Minimum direct gap, electron affinity and ionisation energy in a set of films with (010) faces that contain oxygen

What follows is a table of 12 films with (010) faces that contain oxygen with their minimum direct gap, electron affinity and ionisation energy. None of the values is measured. All were calculated at the PBE level using CP2K. For the structures themselves we relied on a previous relaxation with r2SCAN.

| crystal | crystal structure | film | minimum direct gap (eV) | electron affinity (eV) | ionisation energy (eV) |
|---|---|---|---|---|---|
| TiGeO4(010) | Cmmm | 6.5 Å | 1.8 | 6.00 | 7.8 |
| NbVO5(010) | Cm | 3.7 Å | 2.3 | 4.67 | 6.9 |
| Zr2HfTiO8(010) | Cmmm | 10.3 Å | 1.7 | 5.34 | 6.9 |
| NbAlO4(010) | Pbcn | 16.9 Å | 2.7 | 4.13 | 6.8 |
| YNbO4(010) | Imm2 | 13.2 Å | 3.8 | 2.84 | 6.6 |
| Au2O3(010) | Fdd2 | 9.6 Å | 0.3 | 6.31 | 6.6 |
| PbSO3(010) | P2_1/m | 5.3 Å | 3.5 | 2.67 | 6.1 |
| ZrHfO4(010) | Pmmn | 7.1 Å | 3.6 | 2.45 | 6.0 |
| Ta2O5(010) | Cmmm | 6.6 Å | 3.0 | 3.68 | 5.5 |
| Li3Al2GaO6(010) | C2/m | 4.3 Å | 2.4 | 3.03 | 5.5 |
| NaHO(010) | P2_1/m | 6.7 Å | 2.8 | 1.38 | 4.0 |
| ZrO2(010) | P2_1/c | 7.8 Å | 2.1 | 1.55 | 3.7 |

- On the whole, crystals with a larger electron affinity have a smaller minimum direct gap, though there are exceptions.
- One exception is Ta2O5(010) compared with ZrO2(010). Although the electron affinity of Ta2O5(010) is larger, at 3.68 eV against 1.55 eV, its minimum direct gap of 3.0 eV is larger than the 2.1 eV of ZrO2(010).
- The largest minimum direct gap in the table belongs to YNbO4(010), at 3.8 eV, and the smallest to Au2O3(010), at 0.3 eV.